## The band gap, lattice parameter a and density of crystals of space group I-4 as calculated

Here we gather the calculated band gap, lattice parameter a and density of 10 crystals of space group I-4. Every value was obtained with vdW-DF3-opt2 using Quantum ESPRESSO.

```
crystal      band gap (eV)   a (Å)  density (g/cm³)
ZrSi5N8                3.3  6.7128              3.8
GaInCdSiAs4            0.0  5.9365              5.2
MgZnGaAgS4             1.7  5.6462              3.9
Si5SnN8                3.1  6.6338              4.2
MgCu2SnS4              0.2  5.4663              4.0
HfSi5N8                3.4  6.7028              4.8
Cd4TeSeS2              0.5  6.1232              5.2
Si5GeN8                3.5  6.5246              3.9
Cu2HgSnS4              0.0  5.5477              5.6
Mg2SiGeAs4             0.9  5.9673              3.8
```

A general trend links the two properties, in that a larger band gap usually comes with a larger lattice parameter a. MgZnGaAgS4 and Cd4TeSeS2 run against this tendency. MgZnGaAgS4 has the larger band gap (1.7 eV against 0.5 eV), while its lattice parameter a of 5.6462 Å is smaller than the 6.1232 Å of Cd4TeSeS2.

It should be kept in mind that such calculations say nothing about whether every one of these crystals can be made. Some of them are known only on paper.